**Calculated shear modulus and elastic constant C12 for crystals that contain calcium**

Below are the shear modulus and elastic constant C12 of 16 crystals that contain calcium. All values come from PBE calculations run in GPAW 26.7.0.

```
crystal            structure  shear modulus (GPa)  C12 (GPa)
CaHfO3      cubic perovskite                   92      69.43
Sr7Ca                  Fm-3m                    6      10.99
CaIr2            cubic Laves                   64     134.80
CaSb2O6                Fm-3m                  104      56.24
Ca3SbN                 Pm-3m                   49      25.41
CaCl2               fluorite                   13      15.09
CaMoGeO6                P312                   44     122.08
CaV2O6                 Fm-3m                  106      93.37
CaPd2            cubic Laves                   38      75.76
CaGa2GeTe             P6_3mc                   25      21.96
CaReH9              P6_3/mmc                   13      22.99
CaAl2            cubic Laves                   42      28.41
Cs2CaZnBr6             Fm-3m                   11      17.01
CaO                rock salt                   74      57.25
CaMoO3      cubic perovskite                   64     104.49
CaNb2O6                Fm-3m                  100      75.10
```

Ranked by elastic constant C12, the crystals largely follow the same ranking in shear modulus, but the match is not exact. The tendency does not hold for CaMoGeO6 and CaSb2O6. Although CaMoGeO6 has a higher elastic constant C12 (122.08 GPa against 56.24 GPa), its shear modulus is lower (44 GPa against 104 GPa). The comparison of CaIr2 with CaNb2O6 gives another exception. Although CaIr2 has a higher elastic constant C12 (134.80 GPa versus 75.10 GPa), its shear modulus is lower: 64 GPa against 100 GPa for CaNb2O6. Of the crystals in the table, CaV2O6 has the highest shear modulus, at 106 GPa, and Sr7Ca has the lowest shear modulus, at 6 GPa.